# Densities for a set of crystals that contain nickel

Listed below are 17 crystals that contain nickel with their densities. The values were calculated in SevenNet 0.13.0 at the SevenNet-l3i5 level. The mean atomic mass was taken from the formula and was not calculated.

| crystal | mean atomic mass (u) | density (g/cm³) |
|---|---|---|
| ZnNiO2 (R-3m) | 39.02 | 6.62 |
| MgNi3C (Pm-3m) | 42.48 | 6.37 |
| Fe7NiN2 (P4/mmm) | 47.76 | 7.75 |
| La2TiNiO6 (Fm-3m) | 48.04 | 6.56 |
| VNi2Si (Heusler) | 49.10 | 7.04 |
| Ni2P (P-62m) | 49.45 | 7.39 |
| Al3NiRu2 (P-3m1) | 56.96 | 7.24 |
| Al5Ni2Cu2Pt (P3m1) | 57.45 | 6.62 |
| V2CoNiGe2 (P-4m2) | 60.79 | 7.09 |
| ZrHfCo2Ni2Si4 (C2/m) | 61.73 | 7.53 |
| NiRu3Si3Ge (Pm) | 64.85 | 7.83 |
| Ni3Pd (P6_3/mmc) | 70.62 | 9.68 |
| Ni5Pt3Si5Ge3 (Pm) | 77.31 | 9.24 |
| NiPtSi2 (Pmn2_1) | 77.49 | 9.33 |
| Zr2Ni (I4/mcm) | 80.38 | 7.20 |
| MnIn2Ni4Re (P4/mmm) | 88.19 | 10.43 |
| YbNiSb (half-Heusler) | 117.83 | 9.05 |

- Of the crystals in the table, MnIn2Ni4Re had the highest density, at 10.43 g/cm³, and MgNi3C the lowest, at 6.37 g/cm³.
- In most cases, a higher mean atomic mass went with a higher density.
- Al5Ni2Cu2Pt and Fe7NiN2 went against this. With a mean atomic mass of 57.45 u, Al5Ni2Cu2Pt exceeded Fe7NiN2, at 47.76 u, yet the density of Al5Ni2Cu2Pt was 6.62 g/cm³ and thus lower than the 7.75 g/cm³ of Fe7NiN2.
- Al5Ni2Cu2Pt was less dense than Fe7NiN2 despite its heavier atoms. Its volume per atom of 14.4 Å³, against 10.2 Å³ for Fe7NiN2, accounted for this.
- A further exception was found for Zr2Ni and NiRu3Si3Ge: Zr2Ni had the higher mean atomic mass (80.38 u against 64.85 u), yet its density was lower than that of NiRu3Si3Ge (7.20 g/cm³ against 7.83 g/cm³).
- The atoms of Zr2Ni were heavier than those of NiRu3Si3Ge, yet Zr2Ni was the less dense crystal. The reason was its larger volume per atom, 18.5 Å³ compared with 13.7 Å³.